**Minimum direct gaps of crystals that contain silicon: calculated values**

For 17 crystals that contain silicon, I calculated the minimum direct gaps with BLYP in VASP 6.6.1. The results are in the table below. For the structures themselves, I relied on an earlier relaxation with PBE. The column for mean atomic mass requires no calculation, since it follows from the formula.

```
crystal   structure  minimum direct gap (eV)  mean atomic mass (u)
SiO2       P4_12_12                    5.528                  20.0
SiO2         P3_121                    5.910                  20.0
Si3N4         I-43d                    4.417                  20.0
Si3N4         Fd-3m                    3.598                  20.0
SiC          P6_3mc                    3.637                  20.0
Ti3Si3N8        P-6                    2.105                  24.3
TiSiC2       P6_3mc                    1.274                  25.0
SiGeN2O          Cm                    3.329                  28.9
ZrSi2N4          Pm                    2.306                  29.1
Si3Ge3N8        P-6                    3.078                  29.6
Zr3Si3N8        P-6                    2.232                  33.6
CrSi2        P6_222                    0.526                  36.1
Si3Ge          Imm2                    0.524                  39.2
FeSi          P2_13                    0.184                  42.0
Si2Ge          C2/c                    0.568                  42.9
SiGe             Cm                    1.081                  50.4
Hf3Si3N8        P-6                    2.392                  52.3
```

At 5.910 eV, the minimum direct gap of SiO2 (P3_121) is the largest in the table. That of FeSi, at 0.184 eV, is the smallest. There is a general tendency for the mean atomic mass to be lower where the minimum direct gap is larger. For Hf3Si3N8 and CrSi2 the tendency is reversed. The minimum direct gap is 2.392 eV for Hf3Si3N8 and 0.526 eV for CrSi2, while the mean atomic mass is 52.3 u and 36.1 u, so that the mean atomic mass of Hf3Si3N8 is higher despite its larger minimum direct gap. Taking separately the 3 crystals that contain oxygen, I find a mean minimum direct gap of 4.922 eV, compared with 1.994 eV for the other crystals. In the series Ti3Si3N8 2.105 eV, Zr3Si3N8 2.232 eV, Hf3Si3N8 2.392 eV, where only one element changes down a group of the periodic table, the minimum direct gap rises at each step.